**Films with (11-20) faces: calculated ionisation energy and band gap**

The table that follows reports the ionisation energy and band gap of 9 films with (11-20) faces, each calculated with LDA in SIESTA. The calculations start from structures that had already been relaxed with HSE06.

| crystal | crystal structure | film | ionisation energy (eV) | band gap (eV) |
|---|---|---|---|---|
| CuScO2(11-20) | R-3m | 9.6 Å | 4.74 | 2.41 |
| Zn2Cd2SeS3(11-20) | R3m | 6.0 Å | 5.93 | 2.00 |
| ZnHgS2(11-20) | R3m | 5.9 Å | 6.03 | 1.75 |
| ZnInAsSe(11-20) | R3m | 8.3 Å | 5.45 | 1.33 |
| BaMg2As2(11-20) | P-3m1 | 8.9 Å | 3.95 | 1.30 |
| RbGaSbH(11-20) | P3m1 | 6.5 Å | 3.67 | 0.99 |
| ZnInAsTe(11-20) | R3m | 10.7 Å | 5.16 | 0.79 |
| MgSnPbSe3(11-20) | P3m1 | 6.2 Å | 4.69 | 0.46 |
| Mg3N2(11-20) | R-3c | 5.4 Å | 2.69 | 0.35 |

The band gap and the ionisation energy largely move together, so a larger band gap mostly comes with a higher ionisation energy. The trend does not hold for CuScO2(11-20) and ZnHgS2(11-20). Although the band gap of CuScO2(11-20), 2.41 eV, is larger than that of ZnHgS2(11-20), 1.75 eV, its ionisation energy is lower, at 4.74 eV against 6.03 eV. Of the entries, 4 crystals contain zinc, and their mean ionisation energy is 5.64 eV, whereas the remaining crystals average 3.95 eV. Among these crystals, ZnHgS2(11-20) has the highest ionisation energy at 6.03 eV, while Mg3N2(11-20) has the lowest at 2.69 eV.